**Table of density of states near the Fermi level, c-axis Drude plasma energy and c-axis product of resistivity and mean free path for crystals of two elements**

The table below lists 6 crystals of two elements with their density of states near the Fermi level, c-axis Drude plasma energy and c-axis product of resistivity and mean free path, all calculated with PBE in VASP.

| crystal | structure | DOS within 0.2 eV of the Fermi level (states/eV per atom) | c-axis Drude plasma energy (eV) | c-axis product of resistivity and mean free path (×10⁻¹⁶ Ω m²) |
|---|---|---|---|---|
| NaGa4 | I4/mmm | 0.25 | 3.297 | 44.6 |
| LaAl4 | I4/mmm | 0.51 | 5.481 | 10.4 |
| CoPt | P4/mmm | 1.14 | 6.355 | 7.2 |
| LaC2 | I4/mmm | 0.34 | 6.392 | 9.8 |
| Ta2C | CdI2 type | 0.24 | 3.819 | 19.9 |
| CuPt | I4_1/amd | 0.80 | 4.416 | 11.0 |

There is a general tendency for the density of states near the Fermi level to be lower in crystals whose c-axis product of resistivity and mean free path is larger. Not every pair follows this. Although CuPt has a larger c-axis product of resistivity and mean free path than LaC2 (11.0 ×10⁻¹⁶ Ω m² against 9.8 ×10⁻¹⁶ Ω m²), its density of states near the Fermi level is higher (0.80 states/eV per atom against 0.34 states/eV per atom). The highest density of states near the Fermi level in the table belongs to CoPt (1.14 states/eV per atom). The lowest density of states near the Fermi level belongs to Ta2C (0.24 states/eV per atom).